# Calculated density, Young's modulus and elastic constant C12 of crystals that contain vanadium

Below are calculated values for 12 crystals that contain vanadium. The table gives the density, Young's modulus and elastic constant C12, computed with PET-OMat-S in UPET. The formula alone gives the mean atomic mass. No calculation was needed for it.

| crystal | density (g/cm³) | Young's modulus (GPa) | C12 (GPa) | mean atomic mass (u) |
|---|---|---|---|---|
| VHI (P6_3/mmc) | 4.23 | 25.8 | 56.07 | 59.6 |
| V3Al3As8 (R3) | 3.90 | 34.1 | 41.36 | 59.5 |
| V6GaPb (Pm-3) | 8.14 | 53.1 | 118.50 | 72.8 |
| NbV2W (Heusler) | 10.31 | 68.0 | 164.20 | 94.7 |
| HfVF6 (Fm-3m) | 4.08 | 86.5 | 9.84 | 42.9 |
| VCo2Pb (Heusler) | 10.81 | 94.0 | 133.27 | 94.0 |
| V2WMo (Heusler) | 10.87 | 142.9 | 169.21 | 95.4 |
| TiVPb2O6 (P4/mmm) | 8.17 | 151.2 | 105.78 | 60.9 |
| Ta4V6GaSi (P-3m1) | 10.42 | 187.1 | 134.47 | 93.9 |
| Hf2Ti2VN5 (I4mm) | 9.11 | 355.2 | 198.55 | 57.4 |
| Ti2VN3 (I4/mmm) | 5.58 | 381.8 | 206.84 | 31.4 |
| Ti2VCN2 (I4/mmm) | 5.45 | 426.4 | 191.43 | 31.1 |

Crystals with a higher elastic constant C12 mostly have a higher Young's modulus as well. NbV2W and TiVPb2O6 go against this. NbV2W has a higher elastic constant C12 (164.20 GPa against 105.78 GPa), yet its Young's modulus is lower (68.0 GPa against 151.2 GPa).